**Density of states near the Fermi level and Fermi velocity across crystals of two elements**

Here we collect 8 crystals of two elements. For each, the density of states near the Fermi level and Fermi velocity were calculated with PBEsol+SOC, using FLEUR. All structures had first been relaxed with PBEsol, and the calculations were then done on those structures.

\begin{tabular}{lrr}
\hline
crystal & DOS within 0.2 eV of the Fermi level (states/eV per atom) & mean Fermi velocity (×10⁵ m/s) \\
\hline
Zr2Ag (I4/mmm) & 0.63 & 4.1 \\
TiMo2 (I4/mmm) & 0.77 & 5.0 \\
IrW (Pmma) & 0.62 & 5.3 \\
InAs (rock salt) & 0.56 & 8.3 \\
Al2Pt (antifluorite) & 0.39 & 9.5 \\
Ga2Pt (antifluorite) & 0.38 & 10.1 \\
CuAg (CsCl type) & 0.29 & 12.4 \\
GaIn (CsCl type) & 0.44 & 14.2 \\
\hline
\end{tabular}

The Fermi velocity ranges from 4.1 ×10⁵ m/s for Zr2Ag up to 14.2 ×10⁵ m/s for GaIn. There is a general tendency for the density of states near the Fermi level to be lower in crystals whose Fermi velocity is higher. Compare GaIn with Ga2Pt. Although the Fermi velocity of GaIn (14.2 ×10⁵ m/s) is higher than that of Ga2Pt (10.1 ×10⁵ m/s), the density of states near the Fermi level of GaIn (0.44 states/eV per atom) is higher than that of Ga2Pt (0.38 states/eV per atom).